### Computed minimum direct gap, effective electron mass, effective hole mass and density of crystals that contain selenium

We report minimum direct gap, effective electron mass, effective hole mass and density of 11 crystals that contain selenium, all computed with PBEsol using GPAW.

| crystal | structure | minimum direct gap (eV) | electron mass (mₑ) | hole mass (mₑ) | density (g/cm³) |
|---|---|---|---|---|---|
| NaLiSe2 | P6_3/mmc | 0.5 | 0.3 | 0.65 | 3.6 |
| MgAl2Se4 | spinel | 1.8 | 0.4 | 0.62 | 4.2 |
| SrAlGaSe4 | P4/nbm | 2.0 | 0.3 | 0.69 | 4.6 |
| AlAgSeS | Cc | 1.4 | 0.2 | 0.44 | 4.6 |
| Zn2Be2Te2SeS | P3m1 | 1.0 | 0.3 | 0.29 | 5.0 |
| Ga2TeSe2 | P1 | 1.1 | 0.1 | 0.26 | 5.3 |
| Cd2SeS | R3m | 0.6 | 0.1 | 0.19 | 5.3 |
| Zn3Te2Se | I-4m2 | 1.1 | 0.1 | 0.19 | 5.7 |
| Zn4Te3Se | P-4m2 | 1.1 | 0.1 | 0.19 | 5.7 |
| LaInTeSe | R3m | 1.3 | 0.7 | 0.23 | 5.9 |
| ZrSe2 | Pca2_1 | 0.7 | 1.2 | 0.27 | 6.2 |

Crystals with a larger effective hole mass mostly have a lower density. Counter to this, the density of ZrSe2 (6.2 g/cm³) is higher than that of Cd2SeS (5.3 g/cm³), although ZrSe2 has the larger effective hole mass (0.27 mₑ against 0.19 mₑ). ZrSe2 has the highest density (6.2 g/cm³), NaLiSe2 the lowest (3.6 g/cm³).

Calculations of this kind cannot confirm that every crystal here can be made. Some exist only on paper.